Table of effective hole mass, mean nearest-neighbour distance and effective electron mass for crystals that contain phosphorus

I used the unnamed code with PBEsol to calculate the effective hole mass, mean nearest-neighbour distance and effective electron mass of 11 crystals that contain phosphorus, and the table lists the results.

\begin{tabular}{lrrrr}
\hline
crystal & structure & hole mass (mₑ) & mean nearest-neighbour distance (Å) & electron mass (mₑ) \\
\hline
AlGaSbP & I-4m2 & 0.140 & 2.46 & 0.078 \\
Ga2AsP & P3m1 & 0.162 & 2.39 & 0.151 \\
AlInAsP & Pm & 0.179 & 2.45 & 0.102 \\
Al4Ga2Sb3P3 & Pm & 0.191 & 2.45 & 0.159 \\
AlGa7P8 & P-4m2 & 0.225 & 2.36 & 0.322 \\
Al4Ga4As5P3 & Pm & 0.231 & 2.40 & 0.148 \\
AlGaAsP & Pc & 0.247 & 2.38 & 0.114 \\
B6SbP5 & P31m & 0.392 & 1.98 & 0.376 \\
SrCaPI & Pmm2 & 0.916 & 2.86 & 0.310 \\
AgPN2 & I-42d & 1.291 & 1.82 & 0.454 \\
BaPIO2 & Cmcm & 2.991 & 2.32 & 1.048 \\
\hline
\end{tabular}

Crystals with a larger effective electron mass mostly have a smaller mean nearest-neighbour distance. Compared with AlGaAsP, SrCaPI has a larger effective electron mass, 0.310 mₑ against 0.114 mₑ. Its mean nearest-neighbour distance, however, is larger: 2.86 Å for SrCaPI and 2.38 Å for AlGaAsP. The mean nearest-neighbour distance ranges from 1.82 Å for AgPN2 to 2.86 Å for SrCaPI.